Listed below are 9 crystals that contain antimony together with their density of states near the Fermi level, minimum optical phonon frequency and mean nearest-neighbour distance, each obtained from a PBEsol calculation in the unnamed code.

| crystal | DOS within 0.2 eV of the Fermi level (states/eV per atom) | min. optical phonon at Γ (cm⁻¹) | mean nearest-neighbour distance (Å) |
|---|---|---|---|
| NiSnSb (Pmn2_1) | 0.313 | 80.46 | 2.53 |
| TaSbSe4 (Cmmm) | 0.267 | -88.54 | 2.59 |
| Cu3SbSe4 (I-42m) | 0.332 | 58.65 | 2.40 |
| Ga4Bi3Sb (I4mm) | 0.276 | 45.06 | 2.87 |
| YInPt2Sb (P4/nmm) | 0.611 | -59.27 | 2.74 |
| In2AuSb3 (Imm2) | 0.446 | 26.50 | 2.71 |
| MgSb2 (I4/mcm) | 0.446 | -41.36 | 2.91 |
| InAg2Sb (P-6m2) | 0.349 | 85.33 | 2.81 |
| V2AgSb3 (P-4m2) | 0.568 | 76.47 | 2.77 |

The mean nearest-neighbour distance and the minimum optical phonon frequency do not appear to be related in any consistent way here. The highest minimum optical phonon frequency in the table belongs to InAg2Sb (85.33 cm⁻¹). The lowest minimum optical phonon frequency belongs to TaSbSe4 (-88.54 cm⁻¹).

By convention, imaginary phonon frequencies are reported here as negative numbers. Their presence indicates that the structure is unstable in the form considered.